Crystals that contain tin: elastic constant C33 and transverse speed of sound

The table below gives the elastic constant C33 and transverse speed of sound of 14 crystals that contain tin, which I calculated with PET-OMAD-S in UPET 0.3.1.

| crystal | C33 (GPa) | transverse speed of sound (km/s) |
|---|---|---|
| SiGe3Sn2N8 (R-3m) | 512.67 | 4.59 |
| MgSnB2O6 (R-3) | 199.76 | 4.41 |
| Nb5Sn3 (I4/mcm) | 231.54 | 3.00 |
| GeSn2S3 (P-3m1) | 87.89 | 2.38 |
| SrSi2Sn2 (P-3m1) | 65.67 | 2.32 |
| GeSn2C (P3m1) | 150.21 | 2.25 |
| Ge7Sn3 (R3m) | 102.47 | 2.25 |
| MgSnAs2 (P3m1) | 68.73 | 1.94 |
| SnPbTeS (R3m) | 59.48 | 1.78 |
| SnPb4Te4Se (R3m) | 52.48 | 1.60 |
| Pd2SnBi (P-6m2) | 148.34 | 1.53 |
| SnPbTeSe (R3m) | 51.31 | 1.51 |
| CuAg3Au2Sn6 (R-3) | 123.65 | 1.47 |
| Sn2SbBr (P-6m2) | 56.36 | 1.30 |

I find the largest value of elastic constant C33 for SiGe3Sn2N8, 512.67 GPa, and the smallest for SnPbTeSe, 51.31 GPa. Crystals with a higher elastic constant C33 mostly have a higher transverse speed of sound as well. The tendency does not hold for Pd2SnBi and SrSi2Sn2. Although Pd2SnBi has the higher elastic constant C33, 148.34 GPa compared with 65.67 GPa, its transverse speed of sound of 1.53 km/s is lower than the 2.32 km/s of SrSi2Sn2.